**Films with (010) faces that contain oxygen: surface energy and mean nearest-neighbour distance**

This covers 14 films with (010) faces that contain oxygen. For each one the table gives surface energy and mean nearest-neighbour distance, calculated with PET-OMat-S in UPET.

| crystal | crystal structure | film | surface energy (J/m²) | mean nearest-neighbour distance (Å) |
|---|---|---|---|---|
| TiO2(010) | Pbca | 4.6 Å | 0.593 | 1.8325 |
| Nb2Cu3O8(010) | P-1 | 4.8 Å | 1.053 | 1.8576 |
| TiVO4(010) | Cmmm | 6.5 Å | 0.360 | 1.8648 |
| Nb2O5(010) | Pmmn | 19.3 Å | 0.588 | 1.8839 |
| TiCrO4(010) | Cmmm | 9.7 Å | 0.483 | 1.8996 |
| LiTaO3(010) | Cmcm | 15.0 Å | 2.691 | 1.9019 |
| HfVO4(010) | Pc | 14.8 Å | 1.357 | 1.9099 |
| Ta2O5(010) | Pmmn | 19.7 Å | 0.630 | 1.9371 |
| MgCu2O3(010) | Pmmn | 9.5 Å | 1.286 | 1.9631 |
| HfO2(010) | P2_1/c | 5.1 Å | 2.409 | 1.9677 |
| PtRhO4(010) | Cmmm | 6.4 Å | 0.976 | 1.9741 |
| VWO4(010) | Cmmm | 10.3 Å | 0.866 | 1.9748 |
| TaVO4(010) | Cmmm | 10.1 Å | 0.567 | 1.9976 |
| TlSn2SbO6(010) | Amm2 | 8.6 Å | 0.427 | 2.0658 |

In this set, surface energy and mean nearest-neighbour distance look unrelated. Of all these crystals, LiTaO3(010) has the highest surface energy and TiVO4(010) the lowest. The values are 2.691 J/m² and 0.360 J/m². For LiTaO3(010) the mean nearest-neighbour distance is 1.9019 Å, for TiCrO4(010) it is 1.8996 Å, so nearly the same. The surface energy is 2.691 J/m² for LiTaO3(010) but 0.483 J/m² for TiCrO4(010). Of these crystals, 3 contain titanium. Their mean surface energy is 0.479 J/m², against 1.168 J/m² for the rest.